# Crystals of three elements compared by formation energy, density and volume per atom

The table collects calculated formation energy, density and volume per atom for 7 crystals of three elements. The method was SevenNet-l3i5, and the program SevenNet.

\begin{tabular}{lrrrr}
\hline
crystal & structure & formation energy (eV/atom) & density (g/cm³) & volume per atom (Å³) \\
\hline
TiPdSi & F222 & -0.56 & 6.6 & 15.356 \\
ZnBeSe2 & I-42d & -0.76 & 4.7 & 20.421 \\
Mg3Te2Se & P6\_3mc & -0.99 & 3.5 & 31.824 \\
FeCoB2 & Pmn2\_1 & -0.41 & 7.2 & 7.895 \\
HfNbMo2 & P2/m & -0.01 & 10.9 & 17.669 \\
Ta9Co2S6 & P-62m & -0.76 & 10.5 & 18.110 \\
Ga2Cu4O7 & P6\_3/mmc & -0.92 & 5.7 & 11.351 \\
\hline
\end{tabular}

There is a tendency for density and formation energy to go together: a higher density generally comes with a higher formation energy. The tendency has exceptions. One is Ta9Co2S6, which has a higher density than TiPdSi (10.5 g/cm³ against 6.6 g/cm³) but a formation energy of -0.76 eV/atom, lower than the -0.56 eV/atom of TiPdSi. Looking down the column for density, we find the highest value for HfNbMo2 (10.9 g/cm³) and the lowest for Mg3Te2Se (3.5 g/cm³).